We ran SevenNet-l3i5 calculations in SevenNet 0.13.0 for 10 crystals of space group I4/mmm. The table shows the resulting longitudinal speed of sound, elastic constant C33, Young's modulus and minimum optical phonon frequency.

| crystal | longitudinal speed of sound (km/s) | C33 (GPa) | Young's modulus (GPa) | min. optical phonon at Γ (cm⁻¹) |
|---|---|---|---|---|
| YSc2AlN4 | 8.6 | 412.96 | 297 | -220.41 |
| YSc2GaN4 | 8.0 | 383.26 | 277 | -115.81 |
| YSc2InN4 | 7.4 | 310.53 | 250 | 155.57 |
| NbPt8 | 4.0 | 294.50 | 149 | 81.72 |
| Mg4CdO5 | 7.5 | 243.74 | 202 | 96.09 |
| Fe2CoNi | 5.7 | 167.74 | 194 | 151.25 |
| Eu3In2O5F2 | 4.7 | 152.26 | 91 | -109.23 |
| La2AsO2 | 3.9 | 93.32 | 71 | 84.05 |
| BaTiSb2 | 3.3 | 57.70 | 43 | -64.03 |
| La2ScO2 | 3.7 | 38.14 | 46 | -71.83 |

BaTiSb2 has the lowest longitudinal speed of sound of all entries. YSc2AlN4 has the highest longitudinal speed of sound. Compare the longitudinal speed of sound and Young's modulus columns. Mostly, where the longitudinal speed of sound is higher, the Young's modulus is higher too. Take Mg4CdO5 and YSc2InN4. The longitudinal speed of sound of Mg4CdO5 is higher (7.5 km/s vs. 7.4 km/s), but its Young's modulus is lower (202 GPa vs. 250 GPa). This goes against the trend. Down one group, with all else fixed: YSc2AlN4 8.6 km/s, YSc2GaN4 8.0 km/s, YSc2InN4 7.4 km/s. The longitudinal speed of sound decreases at each step. Check the table for negative frequencies. Each one is an imaginary frequency. When you find one, the structure is not stable in this form.